Below are the band gap and density of 16 crystals that contain calcium. They come from PBE calculations in VASP. The column for mean atomic mass is derived from the formula rather than calculated.

| crystal | band gap (eV) | mean atomic mass (u) | density (g/cm³) |
|---|---|---|---|
| CaHfAu8Sb4 (C2/m) | 0.0 | 163 | 12.3 |
| Ca2TiSiO6 (Fm-3m) | 2.4 | 25 | 4.0 |
| CaTi2PbSO5 (Amm2) | 1.8 | 46 | 5.0 |
| CaHgP (P-62m) | 0.0 | 91 | 6.5 |
| Ca2Ag2SbAs (Pmm2) | 0.0 | 82 | 5.4 |
| CaAlSiH (P3m1) | 0.4 | 24 | 2.3 |
| CaMgTi4O8 (Amm2) | 0.0 | 27 | 4.3 |
| Ba2Ca2Cu3HgO8 (P4/mmm) | 0.0 | 55 | 5.9 |
| CaMg4Mn (P-6m2) | 0.0 | 32 | 2.2 |
| CaZrNb2O8 (C2) | 3.2 | 37 | 5.1 |
| CaMn5Ir2 (Amm2) | 0.0 | 87 | 9.1 |
| CaSc2NbO6 (R32) | 0.0 | 32 | 4.2 |
| Ca4Te3Se (Pm-3m) | 1.7 | 78 | 4.1 |
| CaO (rock salt) | 3.6 | 28 | 3.3 |
| Ca3Zn6Bi2As3P (P31m) | 0.0 | 79 | 5.6 |
| CaLa2SnO6 (R-3) | 3.8 | 53 | 5.9 |

In most cases, a higher density goes with a higher mean atomic mass. Compare CaZrNb2O8 with Ca4Te3Se. The density of CaZrNb2O8 is higher, at 5.1 g/cm³ against 4.1 g/cm³. But its mean atomic mass is lower, at 37 u against 78 u. Although the atoms of Ca4Te3Se are heavier on average, Ca4Te3Se has the lower density. Its atoms occupy more space, 31.2 Å³ against 12.0 Å³ for CaZrNb2O8. This fully explains the difference. The density is highest for CaHfAu8Sb4, at 12.3 g/cm³, and lowest for CaMg4Mn, at 2.2 g/cm³.

Band gaps calculated with PBE tend to be too small. Measured volumes are usually slightly smaller than those from PBE. Densities from PBE are therefore slightly low.